For 13 crystals of four elements we compute the minimum direct gaps with DD-RSH-CAM in VASP. The table gives the values. A relaxation with r2SCAN precedes these calculations and fixes the structures. The column for the mean atomic mass follows from each formula and needs no calculation.

```
crystal	structure	minimum direct gap (eV)	mean atomic mass (u)
InPbAsSe	R3m	1.363	119.0
MgPbAsP	I2_12_12_1	0.645	84.4
Al3Ga3Sb5As	P3m1	0.592	81.2
Ba3HfSnO7	I4mm	5.967	68.4
MgSnAsP	I2_12_12_1	1.668	62.2
Al3CuAs2Se2	P-4m2	2.325	56.5
Cu2ZnSnS4	P-42c	1.678	54.9
MgGeAsP	I2_12_12_1	1.987	50.7
LaAl2BiO6	P4/mmm	5.173	49.8
Y2AlInN4	P3m1	2.201	47.0
AlPSe2S2	C2	3.359	46.7
LaYAl2O6	P4/mmm	6.090	37.8
Li8GeSnO8	Amm2	7.129	20.8
```

Li8GeSnO8 gives the largest minimum direct gap, 7.129 eV. At the other end, Al3Ga3Sb5As gives 0.592 eV. Sorting by mean atomic mass, we find that the minimum direct gap mostly falls as the mean atomic mass rises. Ba3HfSnO7 departs from this tendency. Its mean atomic mass is higher than that of MgGeAsP (68.4 u against 50.7 u), but its minimum direct gap is larger (5.967 eV against 1.987 eV). The mean minimum direct gap is 6.090 eV among the 4 crystals that contain oxygen and 1.758 eV among the others.